### A table of lattice parameter c and volume per atom for crystals of space group I4_1md that contain oxygen

For 9 crystals of space group I4_1md that contain oxygen, the lattice parameter c and volume per atom were calculated with rigid-ion Morse. The calculations were done in LAMMPS. The table shows the results. The mean atomic mass follows from the formula alone. No calculation was needed for it.

```json
[
  {"crystal": "ZrSnO4", "mean atomic mass (u)": 46, "c (Å)": 6.41, "volume per atom (Å³)": 12.402},
  {"crystal": "ZrTiO4", "mean atomic mass (u)": 34, "c (Å)": 6.25, "volume per atom (Å³)": 11.702},
  {"crystal": "TiSnO4", "mean atomic mass (u)": 38, "c (Å)": 6.17, "volume per atom (Å³)": 11.226},
  {"crystal": "ZrSiO4", "mean atomic mass (u)": 31, "c (Å)": 6.03, "volume per atom (Å³)": 10.728},
  {"crystal": "GeSnO4", "mean atomic mass (u)": 43, "c (Å)": 6.05, "volume per atom (Å³)": 10.688},
  {"crystal": "SnSiO4", "mean atomic mass (u)": 35, "c (Å)": 5.93, "volume per atom (Å³)": 10.207},
  {"crystal": "TiGeO4", "mean atomic mass (u)": 31, "c (Å)": 5.88, "volume per atom (Å³)": 9.927},
  {"crystal": "TiSiO4", "mean atomic mass (u)": 23, "c (Å)": 5.75, "volume per atom (Å³)": 9.426},
  {"crystal": "SiGeO4", "mean atomic mass (u)": 27, "c (Å)": 5.62, "volume per atom (Å³)": 8.895}
]
```

Most crystals with a larger lattice parameter c also show a larger volume per atom. This does not have to hold for every pair. One exception can be seen when GeSnO4 is compared with ZrSiO4. GeSnO4 has the larger lattice parameter c, 6.05 Å against 6.03 Å. But its volume per atom is smaller, 10.688 Å³ against 10.728 Å³.

A mean volume per atom of 11.611 Å³ is found for the 3 crystals that contain zirconium. The remaining crystals give a mean of 10.062 Å³. The series TiSiO4 9.426 Å³, TiGeO4 9.927 Å³, TiSnO4 11.226 Å³ follows one group of the periodic table downward. The volume per atom becomes larger at every step.